The following formation energy and mean nearest-neighbour distance of 8 crystals of space group Pmmm that contain oxygen were calculated with the unnamed plane-wave code at the r2SCAN level. The mean atomic mass needs no calculation of the crystal and is derived from the formula alone.

```json
[
  {"crystal": "Zr3SiO8", "formation energy (eV/atom)": -3.095, "mean atomic mass (u)": 36, "mean nearest-neighbour distance (Å)": 2.047},
  {"crystal": "Zr3GeO8", "formation energy (eV/atom)": -2.975, "mean atomic mass (u)": 40, "mean nearest-neighbour distance (Å)": 2.125},
  {"crystal": "ZrHfTi2O8", "formation energy (eV/atom)": -3.460, "mean atomic mass (u)": 41, "mean nearest-neighbour distance (Å)": 2.003},
  {"crystal": "Zr3NbO8", "formation energy (eV/atom)": -3.385, "mean atomic mass (u)": 41, "mean nearest-neighbour distance (Å)": 2.180},
  {"crystal": "BaSrTiNbO6", "formation energy (eV/atom)": -3.280, "mean atomic mass (u)": 46, "mean nearest-neighbour distance (Å)": 2.168},
  {"crystal": "BaSrZrSnO6", "formation energy (eV/atom)": -3.030, "mean atomic mass (u)": 53, "mean nearest-neighbour distance (Å)": 2.229},
  {"crystal": "BaSrZrHfO6", "formation energy (eV/atom)": -3.602, "mean atomic mass (u)": 59, "mean nearest-neighbour distance (Å)": 2.248},
  {"crystal": "SrHfSnPbO6", "formation energy (eV/atom)": -2.598, "mean atomic mass (u)": 69, "mean nearest-neighbour distance (Å)": 2.210}
]
```

BaSrZrHfO6 has the largest mean nearest-neighbour distance in the table (2.248 Å), and ZrHfTi2O8 has the smallest mean nearest-neighbour distance (2.003 Å). As a rule, though not strictly, mean nearest-neighbour distances and mean atomic masses rise together in this table. Compare Zr3GeO8 with ZrHfTi2O8: the mean nearest-neighbour distance is 2.125 Å against 2.003 Å, while the mean atomic mass is 40 u against 41 u, so the mean atomic mass of Zr3GeO8 is lower despite its larger mean nearest-neighbour distance.